Point defects in crystals that contain oxygen, calculated maximum gap near the Fermi level and maximum shift of a host atom

This table holds calculated maximum gap near the Fermi level and maximum shift of a host atom for 10 point defects in crystals that contain oxygen. The calculations used PBE and were run in the unnamed code.

```json
[
  {"crystal": "KBrO3", "crystal structure": "R3m", "defect": "Br interstitial, cell of 46 atoms", "max. gap near the Fermi level (eV)": 2.88, "max. shift of a host atom (Å)": 1.31},
  {"crystal": "YTaO4", "crystal structure": "P2_1", "defect": "Y interstitial, cell of 25 atoms", "max. gap near the Fermi level (eV)": 2.06, "max. shift of a host atom (Å)": 0.51},
  {"crystal": "ScAlMgO4", "crystal structure": "R3m", "defect": "Al vacancy, cell of 27 atoms", "max. gap near the Fermi level (eV)": 3.84, "max. shift of a host atom (Å)": 0.48},
  {"crystal": "BiFeO3", "crystal structure": "R3c", "defect": "O vacancy, cell of 29 atoms", "max. gap near the Fermi level (eV)": 0.32, "max. shift of a host atom (Å)": 0.26},
  {"crystal": "Sc3GaO6", "crystal structure": "R-3", "defect": "Sc vacancy (site 2 of 2), cell of 39 atoms", "max. gap near the Fermi level (eV)": 3.85, "max. shift of a host atom (Å)": 0.25},
  {"crystal": "Zn2SnO4", "crystal structure": "spinel", "defect": "Zn vacancy, cell of 27 atoms", "max. gap near the Fermi level (eV)": 0.47, "max. shift of a host atom (Å)": 0.25},
  {"crystal": "SiGeSn2O8", "crystal structure": "Cmm2", "defect": "Si-on-Sn antisite (site 2 of 2), cell of 24 atoms", "max. gap near the Fermi level (eV)": 1.03, "max. shift of a host atom (Å)": 0.22},
  {"crystal": "La2Lu2Y2O9", "crystal structure": "P3m1", "defect": "Lu-on-Y antisite (site 1 of 2), cell of 45 atoms", "max. gap near the Fermi level (eV)": 3.50, "max. shift of a host atom (Å)": 0.13},
  {"crystal": "Mg3Zn2O5", "crystal structure": "R-3m", "defect": "Zn-on-Mg antisite (site 1 of 2), cell of 40 atoms", "max. gap near the Fermi level (eV)": 2.27, "max. shift of a host atom (Å)": 0.03},
  {"crystal": "MgZn2O3", "crystal structure": "Cm", "defect": "Zn-on-Mg antisite (site 2 of 2), cell of 36 atoms", "max. gap near the Fermi level (eV)": 1.33, "max. shift of a host atom (Å)": 0.03}
]
```

For these crystals, the maximum shift of a host atom and the maximum gap near the Fermi level appear unrelated.